### Computed band gaps across crystals that contain indium

Runs with LDA in CP2K give the band gaps of 12 crystals that contain indium shown below. The crystal structures come from an earlier relaxation with PBE. Mean atomic masses come from the chemical formulas, not from the calculations.

| crystal | structure | band gap (eV) | mean atomic mass (u) |
|---|---|---|---|
| AlGa3In4AsN7 | Pm | 0.000 | 54 |
| GaIn4Bi3As2 | I-4m2 | 0.000 | 131 |
| InBi | P4/nmm | 0.000 | 162 |
| Mg12In2CdAg | I4/mmm | 0.000 | 46 |
| YInN2 | P4/nmm | 0.579 | 58 |
| CrInO3 | R3c | 0.683 | 43 |
| In2CdSe4 | I-4 | 0.739 | 94 |
| Y2ScInN4 | Cm | 0.868 | 49 |
| ZnIn2O4 | spinel | 0.989 | 51 |
| Sc2GaInN4 | I-4m2 | 1.438 | 41 |
| ScAlIn2N4 | P2/c | 1.696 | 45 |
| Al5In3N8 | Cm | 1.712 | 37 |

- Of the crystals listed, 3 contain scandium. Their mean band gap is 1.334 eV, that of the others 0.522 eV.
- Across the table, band gaps and mean atomic masses mostly move in opposite directions.
- Compare In2CdSe4 with Mg12In2CdAg: the band gap of In2CdSe4 is larger at 0.739 eV (against 0.000 eV), but its mean atomic mass of 94 u is higher than the 46 u of Mg12In2CdAg.
- ZnIn2O4 and CrInO3 likewise go against the tendency. The band gap of ZnIn2O4 is larger (0.989 eV against 0.683 eV), while its mean atomic mass is higher (51 u against 43 u for CrInO3).

As a rule, LDA gives band gaps that are smaller than measured ones.